Mean nearest-neighbour distance, formation energy and density of crystals that contain gallium

Consider the 12 crystals that contain gallium in the table below, whose mean nearest-neighbour distance, formation energy and density have been obtained from SevenNet-l3i5 calculations run in SevenNet. Only the mean atomic mass does not stem from the calculations, since the formula already determines it.

```
crystal      structure  mean nearest-neighbour distance (Å)  formation energy (eV/atom)  density (g/cm³)  mean atomic mass (u)
ScGaO3             R-3                                1.990                     −2.6398            4.922                    33
AlGaIn3N5           Cm                                2.009                     −0.3066            6.063                    51
Lu3Ga4InO12         R3                                2.027                     −2.3655            7.589                    56
Ga4Sb3N          P-43m                                2.272                      0.0712            5.803                    82
Al2GaAsP2           Cm                                2.393                     −0.5325            3.335                    43
Ga4InP5           Imm2                                2.399                     −0.3736            4.163                    55
Ga3As2P           Imm2                                2.414                     −0.3754            4.766                    65
AlGa2In3P6          C2                                2.444                     −0.3557            4.093                    58
GaCoCuSb        Pmc2_1                                2.466                     −0.0714            8.262                    78
VGa3             Pm-3n                                2.588                      0.0187            6.799                    65
Ga2Pt           P4/mmm                                2.631                     −0.3983           10.092                   112
GaIn4SbAs4        I4mm                                2.746                     −0.0281            6.402                    95
```

The mean nearest-neighbour distance is largest for GaIn4SbAs4, at 2.746 Å, and smallest for ScGaO3, at 1.990 Å. Broadly speaking, the crystals with a larger mean nearest-neighbour distance are also those with a higher mean atomic mass, though the link is a tendency rather than a rule. A case that runs against it is AlGa2In3P6, whose mean nearest-neighbour distance of 2.444 Å exceeds the 2.272 Å of Ga4Sb3N, while its mean atomic mass of 58 u is lower than the value for Ga4Sb3N, 82 u.